### Computed degree of spin polarisation near the Fermi level and formation energy of crystals of space group P-3m1 that contain copper

Below you will find degree of spin polarisation near the Fermi level and formation energy of 10 crystals of space group P-3m1 that contain copper. The numbers come from PBE calculations run in GPAW 26.7.0. The mean atomic mass in the table is not a calculated result. It follows directly from the formula.

```
crystal   degree of spin polarisation (%)  mean atomic mass (u)  formation energy (eV/atom)
VCuS2                               93.83                  44.7                       -0.56
Co3Cu2                              80.81                  60.8                        0.57
Co5Cu                               69.15                  59.7                        0.05
Co2NiCu3                            59.89                  61.2                        0.05
CoCu2                               55.85                  62.0                        0.10
NiCu3Pt2                            49.00                 106.6                       -0.05
CoCu                                40.88                  61.2                        0.06
MnCuTe2                             26.97                  93.4                       -0.06
NiCu3Ir2                            18.55                 105.6                        0.05
NiCu3Ru2                             1.71                  75.2                        0.16
```

Sorting by mean atomic mass mostly sorts by degree of spin polarisation near the Fermi level in reverse: crystals with a higher mean atomic mass generally show a lower degree of spin polarisation near the Fermi level. NiCu3Pt2 goes against this: its mean atomic mass is higher than that of NiCu3Ru2 (106.6 u against 75.2 u), yet its degree of spin polarisation near the Fermi level is higher (49.00 % against 1.71 %). For degree of spin polarisation near the Fermi level, the mean is 32.29 % across the 4 crystals that contain nickel and 61.25 % across the others.